**Crystals that contain sodium: effective electron mass and band gap**

The table lists the effective electron mass and band gap of 8 crystals that contain sodium, which we calculate with AM05 in VASP. The crystal structures stem from an earlier PBE relaxation.

```
crystal               electron mass (mₑ)  band gap (eV)
Cs2NaAgF6 (I4/mmm)                 3.335          0.384
Ba2NaCu2AgO4 (P-1)                 1.065          1.498
NaNbO3 (R3c)                       1.046          2.799
Na6CuAuO4 (Cmmm)                   1.023          1.525
Na12CuAgAu2O8 (Amm2)               1.004          1.474
NaLaTi2O6 (Amm2)                   0.861          2.076
BaNaCuO2 (C2/c)                    0.858          1.752
Na3SbSe2S2 (Fmm2)                  0.756          1.364
```

Sorting by the effective electron mass leaves the band gap without any clear pattern. For the 3 crystals that contain silver, the mean effective electron mass is 1.801 mₑ, while the remaining crystals average 0.909 mₑ. The effective electron mass reaches its maximum for Cs2NaAgF6 (3.335 mₑ) and its minimum for Na3SbSe2S2 (0.756 mₑ). The effective electron mass barely separates Ba2NaCu2AgO4 (1.065 mₑ) from NaNbO3 (1.046 mₑ), yet their band gap differs clearly, at 1.498 eV and 2.799 eV.

The calculations do not tell whether each of these crystals can actually be made. Some of them exist only on paper.